The density of states near the Fermi level and formation energy shown for these 6 crystals that contain hafnium are calculated values, obtained with PBE+D3(BJ) in GPAW 26.7.0. Mean atomic masses are fixed by the formula alone and are not outputs of the calculations.

```json
[
  {"crystal": "ZrHfTe2S2 (Pm)", "DOS within 0.2 eV of the Fermi level (states/eV per atom)": 0.21, "mean atomic mass (u)": 98.17, "formation energy (eV/atom)": -1.269},
  {"crystal": "Hf2TaSe3S3 (P3m1)", "DOS within 0.2 eV of the Fermi level (states/eV per atom)": 0.29, "mean atomic mass (u)": 96.78, "formation energy (eV/atom)": -1.310},
  {"crystal": "ZrHfNbS6 (P3m1)", "DOS within 0.2 eV of the Fermi level (states/eV per atom)": 0.30, "mean atomic mass (u)": 61.66, "formation energy (eV/atom)": -1.483},
  {"crystal": "HfTiSe4 (C2/m)", "DOS within 0.2 eV of the Fermi level (states/eV per atom)": 0.20, "mean atomic mass (u)": 90.37, "formation energy (eV/atom)": -1.210},
  {"crystal": "HfWSe4 (P-6m2)", "DOS within 0.2 eV of the Fermi level (states/eV per atom)": 0.17, "mean atomic mass (u)": 113.04, "formation energy (eV/atom)": -0.793},
  {"crystal": "HfTiTe2Se2 (P2/m)", "DOS within 0.2 eV of the Fermi level (states/eV per atom)": 0.29, "mean atomic mass (u)": 106.58, "formation energy (eV/atom)": -0.964}
]
```

Sorting the table by density of states near the Fermi level reveals a broad trend: crystals with a higher density of states near the Fermi level mostly have a lower formation energy. The rule does not hold for every pair. HfTiTe2Se2 has a higher density of states near the Fermi level than ZrHfTe2S2 (0.29 states/eV per atom against 0.21 states/eV per atom), yet a higher formation energy (-0.964 eV/atom against -1.269 eV/atom). The 3 crystals that contain sulfur have a mean density of states near the Fermi level of 0.27 states/eV per atom, against 0.22 states/eV per atom for the rest.